Results for point defects in crystals that contain calcium: substitution energy and distance to the site's neighbours

This table collects calculated substitution energy and distance to the site's neighbours for 11 point defects in crystals that contain calcium. The calculations used PBEsol and were carried out in the unnamed plane-wave code.

```
crystal	crystal structure	defect	substitution energy (eV)	mean distance to neighbours (Å)
CaV2O5	Pmmn	N-doped, cell of 32 atoms	2.9	1.6047
Ca2PtO4	Pbam	N-doped, cell of 28 atoms	3.2	1.9934
CaTa4O11	P6_322	Hf-doped, cell of 32 atoms	1.1	2.0630
Ca2Ga2O5	Ima2	P-doped, cell of 36 atoms	6.7	2.3248
CaCdGeP2	P6_3mc	Ag-doped, cell of 30 atoms	0.6	2.4647
CaF2	fluorite	Te-doped, cell of 24 atoms	9.7	2.5250
Ca2NiH4	Cmmm	Cd-doped, cell of 28 atoms	1.4	2.6411
CaB3C3	R3m	Ce-doped, cell of 28 atoms	-1.0	2.7014
CaNbPd6	P4/mmm	Mg-doped, cell of 32 atoms	0.0	2.8167
CaLiSn	P-6m2	Cd-doped, cell of 36 atoms	-0.2	2.8500
Ca4In4SbAs3	R3m	P-doped, cell of 48 atoms	-0.3	2.9321
```

In general, a higher substitution energy goes with a smaller distance to the site's neighbours in this table. Te-doped CaF2 is an exception to this: its substitution energy is higher than that of N-doped CaV2O5 (9.7 eV against 2.9 eV), yet its distance to the site's neighbours is larger (2.5250 Å against 1.6047 Å). Crystals that contain oxygen, 4 in total, average 1.9965 Å in distance to the site's neighbours, compared with 2.7044 Å for the remaining ones.

For the energies below, the defects are neutral and the pure elements serve as the source and sink of atoms.